### Computed density, mean nearest-neighbour distance and minimum direct gap across crystals of space group I-42d

We report the density, mean nearest-neighbour distance and minimum direct gap of 12 crystals of space group I-42d, calculated at the PBEsol level with GPAW.

```
crystal  density (g/cm³)  mean nearest-neighbour distance (Å)  minimum direct gap (eV)
CuBO2                5.5                                1.645                    0.913
Be2SeS               3.4                                2.137                    2.615
GeS2                 3.2                                2.236                    2.538
ZnGeP2               4.2                                2.340                    1.245
CdSiAs2              5.1                                2.433                    0.593
ZnGeAs2              5.3                                2.440                    0.167
MgCdS2               3.5                                2.463                    2.097
KGaS2                2.9                                2.502                    2.504
SiTe2                4.9                                2.523                    1.238
SrSiAs2              4.4                                2.544                    0.806
MgCdSe2              4.5                                2.584                    1.495
KGaTe2               4.3                                2.831                    1.340
```

Among all entries, Be2SeS has the largest minimum direct gap at 2.615 eV, while ZnGeAs2 has the smallest at 0.167 eV. A larger minimum direct gap mostly goes with a lower density, though not in every case. For CuBO2 and CdSiAs2, the trend is reversed: 0.913 eV against 0.593 eV in minimum direct gap, but 5.5 g/cm³ against 5.1 g/cm³ in density, so the density of CuBO2 is higher. Crystals that contain sulfur (4 in total) have a mean minimum direct gap of 2.438 eV, against 0.975 eV for the others.